Listed below are the maximum atomic spin moment and maximum shift of a host atom of 11 point defects in crystals that contain magnesium, as calculated using r2SCAN and the unnamed code.

| crystal | crystal structure | defect | max. spin moment of an atom (μB) | max. shift of a host atom (Å) |
|---|---|---|---|---|
| NaMgF3 | Pnma | F vacancy (4-fold site), cell of 39 atoms | 0.0 | 0.07 |
| Mg2TiGeO6 | R3 | Mg vacancy (site 2 of 2), cell of 39 atoms | 0.3 | 0.12 |
| Mg2ZnHgO4 | Amm2 | Mg vacancy, cell of 31 atoms | 0.3 | 0.51 |
| MgAl2O4 | spinel | Al vacancy, cell of 27 atoms | 0.4 | 0.23 |
| MgMnCr4Se8 | F-43m | Mg interstitial, cell of 29 atoms | 4.3 | 1.89 |
| MgF2 | rutile | F vacancy, cell of 23 atoms | 0.0 | 0.02 |
| Mg3BN3 | P4/mmm | B vacancy, cell of 55 atoms | 0.4 | 0.30 |
| Mg4HfTiO8 | C2/m | Ti-on-Mg antisite (4-fold site), cell of 28 atoms | 0.6 | 0.17 |
| MgMnTeO6 | P312 | Te interstitial, cell of 28 atoms | 2.4 | 2.10 |
| MgO | wurtzite | Mg vacancy, cell of 47 atoms | 0.5 | 0.24 |
| RbMgF3 | cubic perovskite | Rb vacancy, cell of 39 atoms | 0.0 | 0.05 |

Separating the 3 crystals that contain fluorine from the others gives mean values of the maximum atomic spin moment of 0.0 μB and 1.1 μB, respectively. The data suggest that the maximum atomic spin moment is generally larger in crystals whose maximum shift of a host atom is larger. An exception is the Mg vacancy in Mg2ZnHgO4: its maximum shift of a host atom (0.51 Å) is larger than that of the Ti-on-Mg antisite in Mg4HfTiO8 (0.17 Å), yet its maximum atomic spin moment (0.3 μB) is smaller than that of the Ti-on-Mg antisite in Mg4HfTiO8 (0.6 μB).